# Calculated shear modulus, transverse speed of sound and density of crystals of three elements

For 9 crystals of three elements, the table gives the shear modulus, transverse speed of sound and density as obtained from MACE-MPA-0 calculations carried out with MACE.

```
crystal,shear modulus (GPa),transverse speed of sound (km/s),density (g/cm³)
Nb3Co2Cu (P4/mmm),44.91,2.3,8.740
Cr8CN3 (C222),86.91,3.6,6.789
BaCuGe3 (Fmm2),23.62,1.9,6.309
ScIn3O6 (R-3),64.94,3.2,6.225
MgZn6O7 (Imm2),42.34,2.9,5.062
YSc2N3 (Cmcm),143.49,5.5,4.806
BaNb2O6 (P-31m),34.75,2.7,4.731
Si7SnC8 (F-43m),137.20,6.0,3.824
Si4GeC5 (I-4),150.31,6.3,3.743
```

The density ranges from 3.743 g/cm³ for Si4GeC5 to 8.740 g/cm³ for Nb3Co2Cu. If the crystals are compared in pairs, the one with the higher transverse speed of sound mostly has the lower density. An exception is found in Cr8CN3 and BaNb2O6, where the crystal with the higher transverse speed of sound, Cr8CN3 (3.6 km/s against 2.7 km/s), has the higher density, 6.789 g/cm³ against 4.731 g/cm³.